## Films with (110) faces and their mean nearest-neighbour distance and surface energy

This table covers 11 films with (110) faces. It gives their mean nearest-neighbour distance and surface energy, calculated with PET-MAD-S 1.6. The program was UPET.

```
crystal,crystal structure,film,mean nearest-neighbour distance (Å),surface energy (J/m²)
HfCd(110),P4/nmm,8.6 Å,2.9939,1.637
TiNb2Mo3(110),P4/mmm,9.0 Å,2.6867,2.559
VAl(110),P4/mmm,7.6 Å,2.5974,1.925
Ir(110),fcc,8.2 Å,2.5939,2.924
Ga2Pt(110),antifluorite,6.3 Å,2.5296,1.110
AlCu3(110),Fm-3m,4.1 Å,2.5005,1.613
Cs2ScInF6(110),Fm-3m,10.0 Å,2.2618,0.223
Hf2TiN3(110),I4/mmm,4.5 Å,2.1576,1.537
BP(110),zinc blende,19.2 Å,1.9477,2.124
SrB6(110),Pm-3m,5.9 Å,1.8461,3.248
ZnBeO2(110),I-42d,9.0 Å,1.6831,1.284
```

No consistent relation between the mean nearest-neighbour distance and the surface energy appears in this set. The mean nearest-neighbour distance is largest for HfCd(110), 2.9939 Å, and smallest for ZnBeO2(110), 1.6831 Å.